## A table of net spin moment per atom, mean nearest-neighbour distance, surface energy and work function for films with (10-10) faces

We look at 11 films with (10-10) faces in this table. The columns hold the net spin moment per atom, mean nearest-neighbour distance, surface energy and work function. Every value was calculated with the unnamed code using PBEsol.

```
crystal            crystal structure    film  net moment per atom (μB)  mean nearest-neighbour distance (Å)  surface energy (J/m²)  work function (eV)
FeCo8Ni3(10-10)                P-31m  11.1 Å                     1.488                                 2.39                   2.90               4.565
Co2Rh(10-10)                   P-3m1   4.5 Å                     1.299                                 2.42                   2.47               5.037
MnPdGe(10-10)                  P-62m  16.2 Å                     1.147                                 2.54                   1.60               4.528
MgCo2(10-10)                P6_3/mmc  12.3 Å                     0.906                                 2.45                   1.77               3.839
Co3IrRu2(10-10)                P-3m1   9.1 Å                     0.818                                 2.46                   2.85               4.729
TiCrSb2(10-10)                 P-3m1   7.0 Å                     0.728                                 2.70                   1.26               4.754
MnInCu4(10-10)                P6_3mc  12.7 Å                     0.664                                 2.51                   1.51               4.516
CdCoO2(10-10)                   R-3m   5.3 Å                     0.601                                 1.99                   0.75               4.301
Ba2TiMnSe6(10-10)              P-3m1   6.0 Å                     0.280                                 2.62                   0.27               3.985
Cr2GaC(10-10)               P6_3/mmc  12.3 Å                     0.276                                 2.09                   2.84               3.997
K2RhF6(10-10)                  P-3m1   9.9 Å                     0.111                                 2.10                   0.20               5.268
```

Which crystal has the largest mean nearest-neighbour distance? It is TiCrSb2(10-10), at 2.70 Å. The smallest belongs to CdCoO2(10-10), at 1.99 Å. In this table, knowing the mean nearest-neighbour distance of a crystal tells you little about its net spin moment per atom. The two are not clearly linked.